Work function and maximum atomic spin moment of films that contain manganese

Using SIESTA 5.4.2 at the vdW-DF-C09 level, we obtain the work function and maximum atomic spin moment for 8 films that contain manganese. The table below summarizes them. The geometries rest on PBEsol, with which we relax each crystal before the calculations reported here.

```
crystal          crystal structure                    film  work function (eV)  max. spin moment of an atom (μB)
MnO(001)                 rock salt                   4.3 Å                 3.0                              4.42
MnGaNi2(100)                I4/mmm                   3.7 Å                 4.2                              3.94
Mn2NiPd(110)                P4/mmm                   4.1 Å                 4.3                              3.89
BaMn2P2(101)                I4/mmm                   7.2 Å                 3.7                              2.83
Mn3Sn(0001)                      –  8 Å, Mn at the surface                 4.4                              2.77
Mn3Ni3Sn2(0001)                  –  8 Å, Ni at the surface                 4.5                              2.59
MnB(001)                      Pnma                   6.1 Å                 4.8                              2.28
Mn3Fe3Sn2(0001)                  –  8 Å, Fe at the surface                 4.6                              2.14
```

Among these crystals, MnB(001) has the largest work function, 4.8 eV, and MnO(001) the smallest, 3.0 eV. A larger maximum atomic spin moment tends to go with a smaller work function in this table. MnGaNi2(100) and BaMn2P2(101) depart from the trend. With a maximum atomic spin moment of 3.94 μB, MnGaNi2(100) exceeds BaMn2P2(101) (2.83 μB), yet the work function of MnGaNi2(100), 4.2 eV, is larger than that of BaMn2P2(101), 3.7 eV. For the 3 crystals that contain tin, the work function averages 4.5 eV. The remaining crystals average 4.0 eV.